For 17 crystals that contain chlorine, the band gap, density and mean nearest-neighbour distance listed here were obtained from calculations with PBE, carried out in Quantum ESPRESSO. The column of mean atomic mass is derived from the chemical formulae rather than from the calculations. Volumes calculated with PBE are generally a little larger than measured values, so the resulting densities are slightly too low.

| crystal | structure | band gap (eV) | density (g/cm³) | mean atomic mass (u) | mean nearest-neighbour distance (Å) |
|---|---|---|---|---|---|
| YW6P4Cl4 | P-1 | 0.00 | 8.57 | 97 | 2.4870 |
| Hf2Pb2P3Cl3 | P-6m2 | 0.00 | 7.01 | 97 | 2.7204 |
| NaAuCl2 | P4/mmm | 0.00 | 5.42 | 73 | 2.7671 |
| In4PClO4 | C2/m | 0.00 | 5.31 | 59 | 2.2598 |
| Cu2PbP2Cl2 | Fmm2 | 0.00 | 4.72 | 67 | 2.3527 |
| AgCl | zinc blende | 1.29 | 4.28 | 72 | 2.6235 |
| HgCl2 | I-42d | 2.09 | 4.10 | 90 | 2.5518 |
| Ga2PCl | Pmn2_1 | 0.22 | 4.06 | 51 | 2.3885 |
| Cs2AgBiCl6 | Fm-3m | 1.84 | 4.03 | 80 | 2.9607 |
| Cu2SnP2Cl2 | Fmm2 | 0.00 | 3.94 | 54 | 2.3459 |
| Cd3BrCl3F2 | Fmm2 | 2.32 | 3.57 | 62 | 2.3811 |
| FeCl2 | rutile | 0.00 | 3.33 | 42 | 2.4434 |
| Rb2HfCl6 | Fm-3m | 4.23 | 3.27 | 62 | 2.7417 |
| Cs2SnCl6 | Fm-3m | 2.64 | 3.20 | 66 | 2.7733 |
| Na2YAuCl6 | Fm-3m | 1.85 | 2.99 | 54 | 2.8584 |
| CaCl2 | rutile | 5.33 | 2.11 | 37 | 2.7566 |
| Na4HCl3 | Pm-3m | 4.07 | 1.89 | 25 | 2.7967 |

In general, a larger band gap is accompanied by a lower density, though the relation is not strict. Compare AgCl and FeCl2: the band gap is larger for AgCl (1.29 eV against 0.00 eV), whereas the density of AgCl is higher (4.28 g/cm³ against 3.33 g/cm³). This does not follow the tendency.